# Computed work function, mean nearest-neighbour distance and density of states near the Fermi level for films with (110) faces that contain silicon

This report covers 9 films with (110) faces that contain silicon. Their work function, mean nearest-neighbour distance and density of states near the Fermi level were obtained from PBEsol calculations carried out in the unnamed plane-wave code and are given in the following table.

| crystal | crystal structure | film | work function (eV) | mean nearest-neighbour distance (Å) | DOS within 0.2 eV of the Fermi level (states/eV per atom) |
|---|---|---|---|---|---|
| TiSiGe(110) | Fdd2 | 4.2 Å | 4.5 | 2.527 | 0.745 |
| TiTaSi4(110) | – | 8 Å, Si at the surface | 4.3 | 2.508 | 0.544 |
| Pd2Ir7Ru5Si14(110) | – | 15 Å, Pd at the surface | 4.8 | 2.476 | 0.556 |
| TiWSi2Ge2(110) | F222 | 4.1 Å | 4.3 | 2.469 | 0.560 |
| TiSi2(110) | Fddd | 6.2 Å | 4.7 | 2.403 | 0.495 |
| Mn5Al3Co10Si2(110) | – | 10 Å, Si at the surface | 4.8 | 2.382 | 0.686 |
| Mn2Fe5Si7(110) | – | 14 Å, Mn at the surface | 4.9 | 2.349 | 0.480 |
| NiSi2(110) | fluorite | 15.2 Å | 4.7 | 2.298 | 0.281 |
| CoRuSi4(110) | C2/m | 10.7 Å | 4.8 | 2.293 | 0.410 |

At the upper end of the range, TiSiGe(110) reaches a density of states near the Fermi level of 0.745 states/eV per atom. At the lower end stands NiSi2(110), with 0.281 states/eV per atom. The table shows a tendency for density of states near the Fermi level and mean nearest-neighbour distance to increase together, though not without exceptions. The comparison of Mn5Al3Co10Si2(110) with TiTaSi4(110) runs against this tendency. Although the density of states near the Fermi level of Mn5Al3Co10Si2(110) is higher, at 0.686 states/eV per atom compared with 0.544 states/eV per atom, its mean nearest-neighbour distance of 2.382 Å is smaller than the 2.508 Å of TiTaSi4(110).